The table below gives distance to the site's neighbours and change in volume per atom for 10 point defects in crystals that contain aluminium, all calculated with SevenNet-l3i5 using SevenNet 0.13.0.

```
crystal    crystal structure                                                             defect  mean distance to neighbours (Å)  change in volume (%)
Al2Cu3Pt5               C2/m                                                           6.67% Zn                            2.705                -0.272
LiAl                    R-3m  Sn-doped, +2% biaxial strain in the (111) plane, cell of 32 atoms                            2.891                 1.062
Ga3AlN4                 P3m1                                                            4.17% C                            1.959                 0.625
Al6O                    R-3m                                                             25% Cl                            2.411                -0.959
AlInAsP                  R3m                                          S-doped, cell of 32 atoms                            2.575                 0.090
Ca4AlBi                 P4mm                                          Y-doped, cell of 24 atoms                            3.427                -1.393
Al7Co                   P2/m                                                           3.57% Ge                            2.892                 0.654
Al5InP6                 P3m1                                                            4.17% C                            2.054                -2.554
Al3InN4                   Pm                                                            6.25% C                            1.990                 0.652
AlNi               CsCl type                                                           12.5% Ga                            2.504                 0.393
```

Of all entries, Y-doped Ca4AlBi has the largest distance to the site's neighbours, at 3.427 Å, and Ga3AlN4 with 4.17% C has the smallest, at 1.959 Å. In this set, distance to the site's neighbours and change in volume per atom do not seem to be related in any clear way. Mean distance to the site's neighbours: 2.206 Å for the 3 crystals that contain indium, 2.684 Å for all others.